Point defects in crystals that contain indium: maximum gap near the Fermi level, maximum shift of a host atom and defect formation energy

This brief collects calculated values of maximum gap near the Fermi level, maximum shift of a host atom and defect formation energy for 17 point defects in crystals that contain indium. All calculations were done with r2SCAN in VASP.

```
crystal	crystal structure	defect	max. gap near the Fermi level (eV)	max. shift of a host atom (Å)	defect formation energy (eV)
AlGa2InP4	Amm2	Al-on-In antisite, cell of 32 atoms	1.602	0.14	-0.983
Y2ScInN4	I-4m2	N vacancy (next to 2 In, 1 Sc and 3 Y), cell of 31 atoms	0.212	0.14	2.687
GaInN2	R3m	N vacancy (next to 3 Ga and 1 In), cell of 27 atoms	1.690	0.34	2.858
InAgS2	I-42d	In-on-Ag antisite, cell of 32 atoms	0.428	0.27	0.972
AlGa2InO6	R3	Ga-on-In antisite, cell of 40 atoms	3.347	0.15	-0.593
Hf2InPt2Sb	I-42d	Li interstitial, cell of 25 atoms	1.063	0.09	0.680
AlIn2N3	Cm	N vacancy (site 2 of 6), cell of 35 atoms	1.670	0.29	3.258
Sc3InN4	Pmmm	Li interstitial, cell of 33 atoms	1.239	0.24	2.735
Y3ScIn2N6	Pmmm	N interstitial, cell of 25 atoms	0.540	0.64	1.478
GaInO3	R3c	H interstitial, cell of 41 atoms	2.310	0.21	1.691
Al3In2P5	R3m	Al vacancy (site 1 of 3), cell of 29 atoms	0.546	2.21	4.408
GaIn2P3	Imm2	In-on-Ga antisite, cell of 30 atoms	1.332	0.15	0.289
In2CdSe4	I-4	In-on-Cd antisite, cell of 35 atoms	1.343	0.05	0.940
Al2GaInN4	Pm	N vacancy (next to 3 Al and 1 Ga), cell of 31 atoms	2.536	0.13	5.861
AlIn2P3	P3m1	F interstitial, cell of 25 atoms	1.683	0.34	-2.552
AlInS3	R3c	H interstitial, cell of 31 atoms	2.177	0.22	1.748
InCuO2	R-3m	Cu-on-In antisite, cell of 28 atoms	0.480	0.10	3.096
```

At 2.21 Å, the maximum shift of a host atom of the Al vacancy in Al3In2P5 is the largest in the set. At the other end is the In-on-Cd antisite in In2CdSe4, with 0.05 Å. Knowing the maximum shift of a host atom of a crystal here says little about its defect formation energy. Taking only the 4 crystals that contain phosphorus, the maximum shift of a host atom averages 0.71 Å. The remaining crystals average 0.22 Å.

The defects here carry no charge, and the energies assume exchange of atoms with the pure elements.